**Maximum atomic spin moment and band gap on the k-point mesh of crystals that contain niobium**

This file covers 16 crystals that contain niobium. Their maximum atomic spin moment and band gap on the k-point mesh are results of calculations with r2SCAN in VASP, not measured values. All calculations start from structures previously relaxed with PBE+U. Gaps under 0.1 eV are given as zero.

```
crystal,structure,max. spin moment of an atom (μB),gap on the k-point mesh (eV)
YNbMn2O6,P2_1/c,4.5,2.39
NbV3Cu2O8,R-3m,1.8,0.22
NbFeO3,Cmcm,3.5,0.00
Nb2MnInO8,C2/c,3.7,0.39
Ba5Nb4MnO15,R-3m,4.5,0.00
Mg2Nb2NiO8,C2/c,1.7,2.61
K2Nb4Co2O13,C2/m,2.7,1.22
NaNbVO4,C2,2.5,0.31
Sr2NbMnO6,I4/mmm,3.7,0.00
MgNbCoO4,P4_122,2.6,0.53
Nb2Zn2Co2O9,P-3c1,2.7,0.00
Nb2VO7,Cm,1.1,0.00
BaNb2Ni2O9,Cmc2_1,1.2,0.00
Nb2V2Zn2O9,P-3c1,2.4,0.65
Rb2Nb4Co2O13,C2/m,2.7,1.27
BaNb2Mn2O9,Cmc2_1,3.8,0.00
```

The mean maximum atomic spin moment is 4.0 μB for the 5 crystals that contain manganese and 2.3 μB for the rest of the table. Within the present data, the band gap on the k-point mesh gives little indication of the maximum atomic spin moment.